### Crystals that contain tellurium: mean nearest-neighbour distance, density and formation energy

For 10 crystals that contain tellurium we ran r2SCAN calculations in VASP 6.6.1. The table shows the resulting mean nearest-neighbour distance, density and formation energy.

\begin{tabular}{lrrr}
\hline
crystal & mean nearest-neighbour distance (Å) & density (g/cm³) & formation energy (eV/atom) \\
\hline
K2TeI6 (Fm-3m) & 3.2079 & 4.0 & -0.9887 \\
SrMgTe2 (R-3m) & 3.1028 & 4.8 & -1.4706 \\
Sc4Zr2VTe2 (Amm2) & 2.8671 & 5.5 & -0.6128 \\
Sr2CuTeO6 (I4/m) & 2.0722 & 6.1 & -2.0804 \\
Cd4TeS3 (R-3m) & 2.7798 & 6.3 & -0.5949 \\
ZrHfTe2Se2 (P2/m) & 2.7478 & 6.3 & -1.2898 \\
ZnSnTeSe (P4/mmm) & 2.8944 & 6.4 & -0.2944 \\
ZnSn2Te3 (P-3m1) & 3.0438 & 6.5 & -0.2294 \\
CdHg6Te4Se3 (R3m) & 2.7555 & 7.4 & -0.2523 \\
ReSnTe4 (P2/m) & 2.7286 & 7.8 & 0.0100 \\
\hline
\end{tabular}

On the whole, a higher density goes with a higher formation energy in this table. Expect some exceptions. Compare Sr2CuTeO6 with K2TeI6: Sr2CuTeO6 has a higher density (6.1 g/cm³ versus 4.0 g/cm³), and still its formation energy of -2.0804 eV/atom is lower than the -0.9887 eV/atom of K2TeI6. Compare ZrHfTe2Se2 and ZnSnTeSe. Their density is close (6.3 g/cm³ versus 6.4 g/cm³), while their formation energy is not (-1.2898 eV/atom versus -0.2944 eV/atom).